## Calculated formation energy, mean nearest-neighbour distance and band gap for crystals of space group Pmm2 that contain iodine

For 13 crystals of space group Pmm2 that contain iodine, I calculated the formation energy, mean nearest-neighbour distance and band gap with PBEsol in VASP 6.6.1, and the results are in the table below. Only the mean atomic mass is not a result of the calculations, since it follows from the formula.

```
crystal   mean atomic mass (u)  formation energy (eV/atom)  mean nearest-neighbour distance (Å)  band gap (eV)
AgAsPI                   85.17                        0.23                                2.558            0.0
MgCuPI                   61.43                       −0.28                                2.416            0.0
ZnPbAsI                 118.60                       −0.14                                2.587            0.0
CuAuICl                 105.72                       −0.12                                2.469            0.0
BaCaIN                   79.58                       −1.06                                2.576            0.0
Y2HSe2I                  77.28                       −1.56                                2.539            0.1
BaCaAsI                  94.81                       −1.17                                2.955            0.5
SrCaAsI                  82.38                       −1.15                                2.916            0.6
CsGeI2Cl                 98.96                       −1.14                                2.896            0.7
SrZnAsI                  88.71                       −0.71                                2.721            0.9
CaZnAsI                  76.82                       −0.71                                2.648            1.0
CaCdAsI                  88.58                       −0.72                                2.745            1.0
KLiAgI3                  89.10                       −1.09                                2.909            2.4
```

Crystals with a larger band gap mostly have a larger mean nearest-neighbour distance as well, though not in every case. CaZnAsI and BaCaAsI go the other way. The band gap is 1.0 eV for CaZnAsI and 0.5 eV for BaCaAsI, so larger for CaZnAsI, but the mean nearest-neighbour distance of CaZnAsI is smaller, 2.648 Å against 2.955 Å.